### Mean nearest-neighbour distance, density of states near the Fermi level and formation energy of crystals of four elements

For 13 crystals of four elements, the mean nearest-neighbour distance, density of states near the Fermi level and formation energy were calculated with r2SCAN in VASP 6.6.1 and collected in the table below. The column of mean atomic mass was derived from the chemical formula alone and was not calculated.

```json
[
  {"crystal": "GeSnPb3C3 (Pmm2)", "mean atomic mass (u)": 106, "mean nearest-neighbour distance (Å)": 2.3301, "DOS within 0.2 eV of the Fermi level (states/eV per atom)": 0.155, "formation energy (eV/atom)": 1.0558},
  {"crystal": "TiWMoSi3 (Amm2)", "mean atomic mass (u)": 69, "mean nearest-neighbour distance (Å)": 2.6242, "DOS within 0.2 eV of the Fermi level (states/eV per atom)": 0.135, "formation energy (eV/atom)": -0.2844},
  {"crystal": "TiNbMo2Si4 (Pmm2)", "mean atomic mass (u)": 56, "mean nearest-neighbour distance (Å)": 2.5958, "DOS within 0.2 eV of the Fermi level (states/eV per atom)": 0.476, "formation energy (eV/atom)": -0.2969},
  {"crystal": "Ni2Ir2SiGe3 (Pm)", "mean atomic mass (u)": 93, "mean nearest-neighbour distance (Å)": 2.3956, "DOS within 0.2 eV of the Fermi level (states/eV per atom)": 0.233, "formation energy (eV/atom)": -0.4025},
  {"crystal": "ZrTiNb2Si4 (Pmm2)", "mean atomic mass (u)": 55, "mean nearest-neighbour distance (Å)": 2.6070, "DOS within 0.2 eV of the Fermi level (states/eV per atom)": 0.453, "formation energy (eV/atom)": -0.4428},
  {"crystal": "ZrTiSi2Ge2 (C2)", "mean atomic mass (u)": 57, "mean nearest-neighbour distance (Å)": 2.6387, "DOS within 0.2 eV of the Fermi level (states/eV per atom)": 0.334, "formation energy (eV/atom)": -0.4462},
  {"crystal": "TiRuCN (P3m1)", "mean atomic mass (u)": 44, "mean nearest-neighbour distance (Å)": 2.0495, "DOS within 0.2 eV of the Fermi level (states/eV per atom)": 0.547, "formation energy (eV/atom)": -0.4979},
  {"crystal": "HfW2MoN4 (P-3m1)", "mean atomic mass (u)": 87, "mean nearest-neighbour distance (Å)": 2.1975, "DOS within 0.2 eV of the Fermi level (states/eV per atom)": 0.333, "formation energy (eV/atom)": -0.6363},
  {"crystal": "TaNbMo2P4 (Pmm2)", "mean atomic mass (u)": 74, "mean nearest-neighbour distance (Å)": 2.4857, "DOS within 0.2 eV of the Fermi level (states/eV per atom)": 0.353, "formation energy (eV/atom)": -0.8726},
  {"crystal": "Al3NiRhIr (P4mm)", "mean atomic mass (u)": 72, "mean nearest-neighbour distance (Å)": 2.5379, "DOS within 0.2 eV of the Fermi level (states/eV per atom)": 0.387, "formation energy (eV/atom)": -0.9668},
  {"crystal": "Ti2MoCN2 (I4mm)", "mean atomic mass (u)": 39, "mean nearest-neighbour distance (Å)": 2.0948, "DOS within 0.2 eV of the Fermi level (states/eV per atom)": 0.424, "formation energy (eV/atom)": -1.1584},
  {"crystal": "ZrTiNb2N4 (R3m)", "mean atomic mass (u)": 48, "mean nearest-neighbour distance (Å)": 2.1888, "DOS within 0.2 eV of the Fermi level (states/eV per atom)": 0.389, "formation energy (eV/atom)": -1.5556},
  {"crystal": "HfTiNb2N4 (Pmm2)", "mean atomic mass (u)": 59, "mean nearest-neighbour distance (Å)": 2.1844, "DOS within 0.2 eV of the Fermi level (states/eV per atom)": 0.432, "formation energy (eV/atom)": -1.5988}
]
```

Where the mean atomic mass was higher, the density of states near the Fermi level was mostly lower. An example that did not follow was TiNbMo2Si4 against Ti2MoCN2. The mean atomic mass was 56 u for TiNbMo2Si4 and 39 u for Ti2MoCN2, yet the density of states near the Fermi level of TiNbMo2Si4 (0.476 states/eV per atom) was higher than that of Ti2MoCN2 (0.424 states/eV per atom). The density of states near the Fermi level ranged from 0.135 states/eV per atom for TiWMoSi3 to 0.547 states/eV per atom for TiRuCN.